Sheets that contain germanium: electron affinity, layer spacing and band gap

In the table below, 14 sheets that contain germanium are listed together with their electron affinity, layer spacing and band gap, which were calculated with rev-vdW-DF2 using VASP.

| crystal | form | electron affinity (eV) | layer spacing (Å) | band gap (eV) |
|---|---|---|---|---|
| GeO | 3 layers | 3.8 | 4.4269 | 1.301 |
| GeS | 5 layers | 3.8 | 5.2740 | 1.235 |
| GeI2 | 2 layers | 4.0 | 6.9226 | 2.037 |
| GeC | turned 180°, C over a hollow | 4.0 | 3.6030 | 1.116 |
| GeSnTeSe | 4 layers | 4.2 | 5.7967 | 0.620 |
| GeH | 3 layers | 4.2 | 5.0076 | 0.838 |
| La2GeBr2 | 2 layers | 4.5 | 9.9243 | 0.418 |
| Ge2PBr | 2 layers | 4.5 | 11.0076 | 1.166 |
| La2GeI2 | 2 layers | 4.6 | 10.7875 | 0.380 |
| CrGeTe3 | 2 layers | 4.9 | 6.8277 | 0.279 |
| Ge2Bi2Se5 | 2 layers | 5.0 | 16.2613 | 0.424 |
| Ge2Sb2S5 | parallel, S over a deeper S | 5.1 | 15.4612 | 0.468 |
| MnGeCl6 | 2 layers | 5.6 | 5.7854 | 0.770 |
| GeSn2Se6 | 2 layers | 5.8 | 6.0630 | 0.194 |

A larger band gap tends to go with a smaller electron affinity in this table. This does not hold for MnGeCl6 and La2GeBr2. The band gap of MnGeCl6 is larger (0.770 eV against 0.418 eV), but its electron affinity is larger (5.6 eV against 4.5 eV).